# Densities of states near the Fermi level of crystals of space group Cmmm

The table lists 8 crystals of space group Cmmm together with their densities of states near the Fermi level, as calculated with r2SCAN in Quantum ESPRESSO. Before these calculations, we relaxed all structures with PBEsol. Unlike the other columns, the mean atomic mass comes straight from the formula rather than from the calculations.

| crystal | mean atomic mass (u) | DOS within 0.2 eV of the Fermi level (states/eV per atom) |
|---|---|---|
| FeWMoB2 | 71.45 | 0.4 |
| Ti2NbMo3 | 79.42 | 1.0 |
| AgW | 145.86 | 0.7 |
| ZrHf2TiN4 | 69.01 | 0.3 |
| AgPt3 | 173.28 | 0.8 |
| SrCd2S3 | 68.10 | 0.1 |
| CaCd2S3 | 60.18 | 0.1 |
| AgRu3 | 102.77 | 1.3 |

Where the mean atomic mass is higher, the density of states near the Fermi level is usually higher too. A case that breaks the pattern is AgW next to Ti2NbMo3. Its mean atomic mass is higher, 145.86 u compared with 79.42 u, and still its density of states near the Fermi level is lower, 0.7 states/eV per atom compared with 1.0 states/eV per atom. The mean density of states near the Fermi level is 0.9 states/eV per atom among the 3 crystals that contain silver and 0.4 states/eV per atom among those that don't.